**Computed band gaps of crystals that contain calcium**

For 7 crystals that contain calcium, the following table gives the band gaps. These values come from calculations with sX-LDA, carried out in VASP 6.6.1. Before these calculations, the crystal structures had been relaxed with a different method, namely r2SCAN. The mean atomic mass requires no calculation of the crystal at all, since it follows from the formula.

<table>
<tr><th>crystal</th><th>structure</th><th>mean atomic mass (u)</th><th>band gap (eV)</th></tr>
<tr><td>CaZrPI</td><td>R3m</td><td>72</td><td>0.000</td></tr>
<tr><td>Ca2C</td><td>antifluorite</td><td>31</td><td>0.529</td></tr>
<tr><td>CaF2</td><td>P6_3/mmc</td><td>26</td><td>8.374</td></tr>
<tr><td>CaF2</td><td>rutile</td><td>26</td><td>8.925</td></tr>
<tr><td>CaF2</td><td>Pnnm</td><td>26</td><td>8.927</td></tr>
<tr><td>CaF2</td><td>fluorite</td><td>26</td><td>9.372</td></tr>
<tr><td>CaF2</td><td>Pnma</td><td>26</td><td>9.953</td></tr>
</table>

As a tendency, the crystals whose mean atomic mass is higher show a smaller band gap, even if a few do not fit. CaF2 (Pnma) stands out with a band gap of 9.953 eV, the largest in the table, while the band gap of CaZrPI, at 0.000 eV, is the smallest.